Here we collect 13 crystals of space group P-43m together with their entropy at 298 K and Debye temperature. Every value was calculated with PBEsol, using VASP 6.6.1.

```json
[
  {"crystal": "Si3GeC4", "entropy at 298 K (J/(K·mol of atoms))": 9.97, "elastic Debye temperature (K)": 991},
  {"crystal": "Si4Ge3C", "entropy at 298 K (J/(K·mol of atoms))": 22.39, "elastic Debye temperature (K)": 511},
  {"crystal": "Li4Mg3ZnAs4", "entropy at 298 K (J/(K·mol of atoms))": 27.45, "elastic Debye temperature (K)": 414},
  {"crystal": "Li4MgZn3As4", "entropy at 298 K (J/(K·mol of atoms))": 29.15, "elastic Debye temperature (K)": 393},
  {"crystal": "Nb4FeRu3Sb4", "entropy at 298 K (J/(K·mol of atoms))": 29.79, "elastic Debye temperature (K)": 360},
  {"crystal": "Ga4SbN3", "entropy at 298 K (J/(K·mol of atoms))": 25.92, "elastic Debye temperature (K)": 349},
  {"crystal": "Mg4Cu4Sn3Sb", "entropy at 298 K (J/(K·mol of atoms))": 34.20, "elastic Debye temperature (K)": 318},
  {"crystal": "Ge5Sn3", "entropy at 298 K (J/(K·mol of atoms))": 37.31, "elastic Debye temperature (K)": 272},
  {"crystal": "NbCu3Se4", "entropy at 298 K (J/(K·mol of atoms))": 35.10, "elastic Debye temperature (K)": 247},
  {"crystal": "Mg4Ag3AuSb4", "entropy at 298 K (J/(K·mol of atoms))": 39.42, "elastic Debye temperature (K)": 214},
  {"crystal": "In4Sb3P", "entropy at 298 K (J/(K·mol of atoms))": 41.60, "elastic Debye temperature (K)": 210},
  {"crystal": "In4Sb3As", "entropy at 298 K (J/(K·mol of atoms))": 43.25, "elastic Debye temperature (K)": 197},
  {"crystal": "BeHg3Te4", "entropy at 298 K (J/(K·mol of atoms))": 46.46, "elastic Debye temperature (K)": 163}
]
```

If we compare two crystals, the one with the higher entropy at 298 K will in most cases have the lower Debye temperature. One exception: Li4MgZn3As4 has a higher entropy at 298 K than Ga4SbN3 (29.15 J/(K·mol of atoms) against 25.92 J/(K·mol of atoms)), while its Debye temperature is higher (393 K against 349 K). The entropy at 298 K is highest for BeHg3Te4, at 46.46 J/(K·mol of atoms), and lowest for Si3GeC4, at 9.97 J/(K·mol of atoms).